**Densities of states near the Fermi level of crystals of space group Immm, a worked exercise**

The densities of states near the Fermi level of 8 crystals of space group Immm appear in the table that follows. They come from calculations with vdW-DF-cx, carried out in SIESTA 5.4.2. It should be borne in mind that the atomic positions and cell shapes come from a prior relaxation with PBE. The mean atomic mass is simply worked out from the formula, and so stands apart from the calculated values.

```
crystal	mean atomic mass (u)	DOS within 0.2 eV of the Fermi level (states/eV per atom)
Co3Cu2	60.78	1.063
FeCo4	58.32	1.016
Fe3Ni2	56.98	0.867
Ba3Al2Si2	74.59	0.469
Co2PtSi6	53.50	0.294
ZrTa2C3	81.53	0.291
Zr2HfCN2	66.83	0.270
Co2NiSi6	38.34	0.222
```

Knowing the mean atomic mass of a crystal in this table tells us little about its density of states near the Fermi level. No crystal in the table exceeds the density of states near the Fermi level of Co3Cu2, which is 1.063 states/eV per atom, and none falls below that of Co2NiSi6, which is 0.222 states/eV per atom. Splitting the table, the mean density of states near the Fermi level is 0.328 states/eV per atom for the 3 crystals that contain silicon and 0.701 states/eV per atom for the remaining ones.